Here we report the mean nearest-neighbour distance and work function for 10 films that contain hafnium, all calculated with PBE using the unnamed code.

```
crystal            crystal structure                     film  mean nearest-neighbour distance (Å)  work function (eV)
ZrHf2TaSi4(010)                    –  11 Å, Ta at the surface                                2.558               4.409
HfTaNb2N4(11-20)                P3m1                    7.5 Å                                2.108               3.983
ZrHfSi2(010)                  Pmc2_1                    5.3 Å                                2.568               3.966
ZrHf2Ta3N6(10-10)              P-62m                    4.6 Å                                2.044               3.922
Hf2Nb3N5(11-20)                    –   8 Å, Hf at the surface                                2.135               3.902
ZrHfN2(010)                     C2/m                    8.1 Å                                2.178               3.326
HfSi2(110)                      Cmcm                   10.7 Å                                2.528               3.213
HfMoN2(11-20)                  P-6m2                    7.3 Å                                2.073               3.191
ZrHfCrN3(110)                   I4mm                    9.0 Å                                2.119               2.637
HfN(001)                   rock salt                   13.6 Å                                2.222               2.306
```

The table's largest mean nearest-neighbour distance belongs to ZrHfSi2(010) (2.568 Å), its smallest to ZrHf2Ta3N6(10-10) (2.044 Å). We see no clear link between the mean nearest-neighbour distance and the work function across this table.